### Density of states near the Fermi level, change in volume per atom and distance to the site's neighbours calculated for point defects in crystals that contain germanium

Calculated values of the density of states near the Fermi level, change in volume per atom and distance to the site's neighbours are reported for 6 point defects in crystals that contain germanium. GPAW was used throughout, with r2SCAN as the method.

```
crystal	crystal structure	defect	DOS within 0.4 eV of the Fermi level (states/eV per atom)	change in volume (%)	mean distance to neighbours (Å)
Ge	diamond	12.5% As	0.30	3.024	2.5256
WSiGe	I4mm	11.1% In	0.21	2.338	2.7498
Ta2W2Si5Ge3	Pm	20% Al	0.28	1.499	2.7181
LaCu2Ge2	I4/mmm	25% Al	0.33	0.870	2.4811
Ge5Sn	Imm2	20% As, +1.6% biaxial strain in the (100) plane	0.38	0.502	2.6136
WMoSi3Ge	Cm	25% Ga	0.21	0.047	2.6604
```

A higher density of states near the Fermi level is generally accompanied by a smaller distance to the site's neighbours, although the trend is not strict. This tendency does not hold for Ta2W2Si5Ge3 with 20% Al and WMoSi3Ge with 25% Ga. Although Ta2W2Si5Ge3 with 20% Al has the higher density of states near the Fermi level of the two (0.28 states/eV per atom against 0.21 states/eV per atom), its distance to the site's neighbours, 2.7181 Å, is larger than that of WMoSi3Ge with 25% Ga, 2.6604 Å.

The smallest distance to the site's neighbours is obtained for LaCu2Ge2 with 25% Al, with 2.4811 Å, and the largest for WSiGe with 11.1% In, with 2.7498 Å. A mean distance to the site's neighbours of 2.7094 Å is obtained for the 3 crystals that contain silicon, and one of 2.5401 Å for the remaining crystals.